Crystals that contain nitrogen: minimum direct gaps

We calculate the minimum direct gaps of 8 crystals that contain nitrogen. We use LDA and run the calculations in CP2K. The table below shows the results. PBE+D3(BJ) provides the relaxed structures. The calculations here start from them. Mean atomic mass is a property of the formula. It is not an output of the calculations.

\begin{tabular}{lrr}
\hline
crystal & mean atomic mass (u) & minimum direct gap (eV) \\
\hline
Ga4PN3 (Imm2) & 43.99 & 0.24 \\
B2SbN3 (P-6m2) & 30.90 & 0.30 \\
In2B4P3N3 (Amm2) & 33.99 & 0.64 \\
ScB7N8 (Amm2) & 14.54 & 1.58 \\
AlB7N8 (Imm2) & 13.42 & 2.66 \\
AlB7N8 (Pmm2) & 13.42 & 2.66 \\
InB5N6 (R32) & 21.08 & 3.10 \\
AlB3N4 (P-6m2) & 14.43 & 3.40 \\
\hline
\end{tabular}

The minimum direct gap and the mean atomic mass tend to move in opposite directions. A larger minimum direct gap usually goes with a lower mean atomic mass. An exception is InB5N6 against AlB7N8 (Imm2): InB5N6 has the larger minimum direct gap of the two (3.10 eV against 2.66 eV), yet its mean atomic mass of 21.08 u is higher than that of AlB7N8 (Imm2) (13.42 u). AlB3N4 has the largest minimum direct gap in the table, at 3.40 eV. Ga4PN3 has the smallest, at 0.24 eV. The 3 crystals that contain aluminium have a mean minimum direct gap of 2.91 eV. The others have a mean of 1.17 eV.